### Point defects in crystals that contain tin: maximum gap near the Fermi level, substitution energy, change in volume per atom and distance to the site's neighbours

Listed below are maximum gap near the Fermi level, substitution energy, change in volume per atom and distance to the site's neighbours of 9 point defects in crystals that contain tin. Every value was calculated with PBE using VASP.

| crystal | crystal structure | defect | max. gap near the Fermi level (eV) | substitution energy (eV) | change in volume (%) | mean distance to neighbours (Å) |
|---|---|---|---|---|---|---|
| SiGe2SnO8 | Cmm2 | Bi-doped, cell of 24 atoms | 0.7 | 3.54 | 7.8 | 2.1726 |
| Mg4GeSnO8 | P3m1 | Zn-doped, cell of 28 atoms | 2.2 | 3.03 | 0.4 | 2.2591 |
| Ba2TiSnO6 | Fm-3m | In-doped, cell of 40 atoms | 2.7 | 1.83 | 1.2 | 2.1792 |
| HfTiNi2Sn2 | Pmn2_1 | Bi-doped, cell of 24 atoms | 0.4 | 0.89 | 0.8 | 2.9048 |
| Si3Sn | R3m | Al-doped, cell of 28 atoms | 0.2 | 0.13 | 0.6 | 2.4943 |
| MgSnAs2 | I-42d | Al-doped, cell of 32 atoms | 0.5 | 0.03 | -1.5 | 2.4903 |
| Si3GeSn2N8 | Imm2 | Al-doped, cell of 28 atoms | 1.2 | 0.00 | 1.5 | 1.9603 |
| TiNiSn | I-4m2 | Ir-doped, +0.75% biaxial strain in the (001) plane, cell of 24 atoms | 0.3 | -0.01 | 1.1 | 2.6424 |
| Cu2ZnSnS4 | I-4 | Al-doped, cell of 32 atoms | 0.6 | -1.58 | -1.9 | 2.2965 |

As a rule, a larger maximum gap near the Fermi level goes with a smaller distance to the site's neighbours in this table. Zn-doped Mg4GeSnO8 runs against this: its maximum gap near the Fermi level is larger than that of Bi-doped SiGe2SnO8 (2.2 eV against 0.7 eV), yet its distance to the site's neighbours, 2.2591 Å, is larger than the 2.1726 Å of Bi-doped SiGe2SnO8.

In In-doped Ba2TiSnO6 versus Al-doped Si3GeSn2N8 the tendency breaks down too. Although In-doped Ba2TiSnO6 has the larger maximum gap near the Fermi level, at 2.7 eV against 1.2 eV, the distance to the site's neighbours of In-doped Ba2TiSnO6 (2.1792 Å) is larger than that of Al-doped Si3GeSn2N8 (1.9603 Å). At the top of the range, In-doped Ba2TiSnO6 reaches a maximum gap near the Fermi level of 2.7 eV. At the bottom stands Al-doped Si3Sn with 0.2 eV. Defect energies are given for neutral defects, with atoms exchanged with the pure elements.